For 10 films that contain carbon, the electron affinity, ionisation energy and minimum direct gap were calculated with PBE using Quantum ESPRESSO and are given below. The geometries were taken from an earlier relaxation with PBEsol.

| crystal | crystal structure | film | electron affinity (eV) | ionisation energy (eV) | minimum direct gap (eV) |
|---|---|---|---|---|---|
| SiC(10-10) | P6_3mc | 10.7 Å, H-capped | 2.44 | 5.019 | 2.582 |
| Y2SeC(11-20) | R-3m | 7.4 Å | 2.53 | 3.311 | 0.917 |
| Si2CN4(100) | Aea2 | 13.8 Å | 2.80 | 6.579 | 3.793 |
| HfSiC2(11-20) | R3m | 9.8 Å | 2.88 | 3.708 | 0.970 |
| PbCO3(010) | Pnma | 10.3 Å | 3.24 | 6.737 | 3.496 |
| LiC(010) | Immm | 12.0 Å | 3.50 | 6.214 | 2.803 |
| CO2(0001) | P3_221 | 4.6 Å | 3.79 | 9.236 | 5.618 |
| Al2TeC(11-20) | R3m | 7.3 Å | 3.84 | 4.648 | 0.903 |
| SiGe2C(11-20) | P3m1 | 7.1 Å | 4.23 | 4.396 | 0.166 |
| Si3C(11-20) | P3m1 | 6.8 Å | 4.53 | 4.707 | 0.516 |

Crystals with a larger minimum direct gap mostly have a higher ionisation energy as well. HfSiC2(11-20) does not follow this tendency: its minimum direct gap is larger than that of Si3C(11-20) (0.970 eV compared with 0.516 eV), yet its ionisation energy is lower (3.708 eV compared with 4.707 eV). In this set, Y2SeC(11-20) has the lowest ionisation energy, 3.311 eV, and CO2(0001) the highest, 9.236 eV.